This entry lists 16 crystals that contain potassium together with their minimum direct gaps, which I obtained from G0W0@PBE calculations in ABINIT 10.8.3. I used structures relaxed with r2SCAN as input for these calculations. I did not calculate the mean atomic mass. It comes from the chemical formula alone.

| crystal | mean atomic mass (u) | minimum direct gap (eV) |
|---|---|---|
| KCl (rock salt) | 37.3 | 8.12 |
| KCl (CsCl type) | 37.3 | 8.08 |
| K2ICl (P4/mmm) | 60.1 | 6.60 |
| K2IBr (P4/mmm) | 71.2 | 6.32 |
| K3I2Cl (P-3m1) | 67.8 | 6.03 |
| KI (CsCl type) | 83.0 | 5.54 |
| KICl2 (R-3m) | 59.2 | 4.59 |
| KNbO3 (R3m) | 36.0 | 4.59 |
| KTaO3 (cubic perovskite) | 53.6 | 4.11 |
| K2Se (antifluorite) | 52.4 | 3.83 |
| K2Te (antifluorite) | 68.6 | 3.74 |
| KLi2Sb (Heusler) | 43.7 | 2.54 |
| KMgSb (P4/nmm) | 61.7 | 1.83 |
| KNbSe3 (R3m) | 73.8 | 1.57 |
| KSnP (P6_3mc) | 62.9 | 1.42 |
| K3Sb (Fm-3m) | 59.8 | 1.41 |

In this set the mean atomic mass does not follow the minimum direct gap in any clear way. Of all entries, KCl (rock salt) comes out with the largest minimum direct gap (8.12 eV), while K3Sb has the smallest (1.41 eV). The 5 crystals that contain chlorine have a mean minimum direct gap of 6.68 eV, the others one of 3.35 eV.